This data set lists the distance to the site's neighbours and change in volume per atom of 10 point defects in crystals that contain molybdenum. All values were calculated with r2SCAN+D3(BJ) in the unnamed code.

```
crystal     crystal structure                      defect  mean distance to neighbours (Å)  change in volume (%)
MoSe2                P6_3/mmc   C-doped, cell of 24 atoms                             2.02                -0.879
AlMoB                    Cmcm                       10% W                             2.34                -0.024
MoN                   WC type  As-doped, cell of 36 atoms                             2.39                 3.876
ReWMo2Se8                Imm2                     12.5% P                             2.41                -4.051
Ta2WMoS8                   Cm   P-doped, cell of 24 atoms                             2.43                 0.012
NbMoS4                     Cm                      25% Ta                             2.44                 0.086
TaMoSe2S2               P-6m2   P-doped, cell of 24 atoms                             2.45                 0.102
W2Mo3Se7S3                 Cm  Cl-doped, cell of 30 atoms                             2.53                 0.350
MoTe4Br                   P-1   P-doped, cell of 24 atoms                             2.65                -2.006
MoTeSe                  P-6m2  Sb-doped, cell of 24 atoms                             2.76                -0.335
```

Across these entries, distance to the site's neighbours does not follow change in volume per atom in any obvious way. Across the set, distance to the site's neighbours ranges from 2.02 Å for C-doped MoSe2 to 2.76 Å for Sb-doped MoTeSe.